## A table of mean nearest-neighbour distance and band gap for crystals of space group P1

We calculated the mean nearest-neighbour distance and band gap of 10 crystals of space group P1 using vdW-DF-cx as implemented in SIESTA. The table below collects the values.

| crystal | mean nearest-neighbour distance (Å) | band gap (eV) |
|---|---|---|
| H2SO3 | 1.20 | 5.061 |
| H2SeO3 | 1.23 | 3.767 |
| HfZn4Si2GeN8 | 1.86 | 2.582 |
| ZrZn4Si2GeN8 | 1.86 | 2.517 |
| Ti2Br3Cl5 | 2.31 | 1.959 |
| Zn4Si2GeSnN8 | 1.87 | 1.944 |
| Na10In2Se3S5 | 2.68 | 1.789 |
| AlInCu2SeS3 | 2.33 | 0.755 |
| Co2Ni2SiGe3 | 2.32 | 0.000 |
| Si6PbC | 2.19 | 0.000 |

- The mean nearest-neighbour distance and the band gap tended to move in opposite directions in this table.
- A counterexample came from Na10In2Se3S5 and Si6PbC: with 2.68 Å the mean nearest-neighbour distance of Na10In2Se3S5 was larger than the 2.19 Å of Si6PbC, but its band gap of 1.789 eV was larger than 0.000 eV.
- Among these crystals, Na10In2Se3S5 had the largest mean nearest-neighbour distance, at 2.68 Å, and H2SO3 the smallest, at 1.20 Å.